Crystals of space group P6_3/mmc, with calculated volume per atom and density

For 9 crystals of space group P6_3/mmc, the volume per atom and density were calculated with CHGNet 0.3.0, using the chgnet package. The results are given in the following table. The mean atomic mass in the table is not a result of the calculations. It follows directly from the chemical formula.

```
crystal  mean atomic mass (u)  volume per atom (Å³)  density (g/cm³)
Na2S                     26.0                20.463              2.1
LiBC                      9.9                 7.751              2.1
Sr                       87.6                54.840              2.7
RbCoCl3                  50.2                25.985              3.2
Ti3SiB2                  32.2                13.078              4.1
AlCuO2                   30.6                10.209              5.0
Ge                       72.6                23.867              5.1
Cr2AlC                   35.7                11.046              5.4
Co2Si                    48.7                10.735              7.5
```

As a tendency, the crystals whose mean atomic mass is higher also show a larger volume per atom. One departure from this concerns Co2Si and Na2S. Although the mean atomic mass of Co2Si is higher, at 48.7 u against 26.0 u, its volume per atom is smaller, at 10.735 Å³ against 20.463 Å³. Among these crystals the volume per atom is largest for Sr (54.840 Å³) and smallest for LiBC (7.751 Å³).